**Minimum optical phonon frequency, mean nearest-neighbour distance and elastic constant C44 of crystals of space group I4/mmm**

MACE calculations at the MACE-MPA-0 level were carried out for 7 crystals of space group I4/mmm, and the resulting minimum optical phonon frequency, mean nearest-neighbour distance and elastic constant C44 are tabulated below.

```json
[
  {"crystal": "Zr2HfN3", "min. optical phonon at Γ (cm⁻¹)": 106.6, "mean nearest-neighbour distance (Å)": 2.2586, "C44 (GPa)": 103.97},
  {"crystal": "Zr5C2N3", "min. optical phonon at Γ (cm⁻¹)": 111.0, "mean nearest-neighbour distance (Å)": 2.2932, "C44 (GPa)": 145.57},
  {"crystal": "Ni2Pd", "min. optical phonon at Γ (cm⁻¹)": 135.3, "mean nearest-neighbour distance (Å)": 2.5233, "C44 (GPa)": 115.53},
  {"crystal": "TiMn4Al8", "min. optical phonon at Γ (cm⁻¹)": 51.9, "mean nearest-neighbour distance (Å)": 2.5526, "C44 (GPa)": 62.81},
  {"crystal": "Sc2FeGe2Sn4", "min. optical phonon at Γ (cm⁻¹)": 23.4, "mean nearest-neighbour distance (Å)": 2.6669, "C44 (GPa)": 0.42},
  {"crystal": "Sr8Sb4H2O", "min. optical phonon at Γ (cm⁻¹)": 31.9, "mean nearest-neighbour distance (Å)": 2.7770, "C44 (GPa)": 21.63},
  {"crystal": "LaY3P4", "min. optical phonon at Γ (cm⁻¹)": 98.0, "mean nearest-neighbour distance (Å)": 2.8594, "C44 (GPa)": 45.22}
]
```

Where the minimum optical phonon frequency is higher, the elastic constant C44 is, as a rule, higher too. An exception is formed by Ni2Pd and Zr5C2N3: the minimum optical phonon frequency of Ni2Pd (135.3 cm⁻¹) is higher than that of Zr5C2N3 (111.0 cm⁻¹), yet its elastic constant C44 (115.53 GPa) is lower than that of Zr5C2N3 (145.57 GPa). Of all entries, the elastic constant C44 is highest for Zr5C2N3 (145.57 GPa) and lowest for Sc2FeGe2Sn4 (0.42 GPa).